## Computed distance to the site's neighbours and substitution energy for point defects in crystals that contain lead

For 9 point defects in crystals that contain lead, the distance to the site's neighbours and substitution energy were calculated with PBEsol in GPAW 26.7.0. The results are given in the following table.

```
crystal   crystal structure                      defect  mean distance to neighbours (Å)  substitution energy (eV)
PbSnS2                 Pmmm  Sb-doped, cell of 24 atoms                            2.999                      1.54
SnPb3S4                Cmmm  In-doped, cell of 32 atoms                            2.922                      0.43
SiGe2Pb                 R3m  Bi-doped, cell of 28 atoms                            2.722                      0.14
Pb6SeS5                P2/m  In-doped, cell of 24 atoms                            2.785                      0.49
Pt3Pb            Cu3Au type  Sb-doped, cell of 32 atoms                            2.842                     -0.24
SnPb3Te4             P4/mmm  Au-doped, cell of 32 atoms                            3.023                      1.50
Pb4Se3S              P4/mmm  As-doped, cell of 32 atoms                            2.977                      1.51
PbTe              NiAs type  Cl-doped, cell of 32 atoms                            3.228                     -0.53
PbSe              rock salt  As-doped, cell of 32 atoms                            2.977                      1.54
```

At 3.228 Å, the distance to the site's neighbours of Cl-doped PbTe is the largest in this set. That of Bi-doped SiGe2Pb, at 2.722 Å, is the smallest. Comparing substitution energy with distance to the site's neighbours across the table does not reveal a consistent trend.

Defect energies are stated for neutral defects, with atoms exchanged with the pure elements.